### Calculated ionisation energy and band gap of sheets that contain arsenic

Each row of the table corresponds to one of 9 sheets that contain arsenic and gives its ionisation energy and band gap. The values were calculated with HSE06@PBE using GPAW. The calculations start from crystal structures that had previously been relaxed with PBEsol.

| crystal | ionisation energy (eV) | band gap (eV) |
|---|---|---|
| As2O3 | 6.924 | 5.5 |
| AsI3 | 6.495 | 2.9 |
| As4SeS5 | 6.096 | 2.7 |
| As2Se2S | 5.713 | 2.3 |
| AlBAs2 | 5.432 | 2.2 |
| BiAsS3 | 6.174 | 2.0 |
| As4Se5S | 5.510 | 1.3 |
| BAs | 5.108 | 1.2 |
| In2SbAsTe3Se3 | 5.646 | 0.9 |

Among the crystals listed, the largest band gap belongs to As2O3 (5.5 eV) and the smallest band gap to In2SbAsTe3Se3 (0.9 eV). Across the table, crystals with a larger band gap tend to have a higher ionisation energy as well, although the trend is not strict. An example that runs the other way is As2Se2S, whose band gap of 2.3 eV is larger than the 2.0 eV of BiAsS3, while its ionisation energy, 5.713 eV, is lower than the 6.174 eV found for BiAsS3.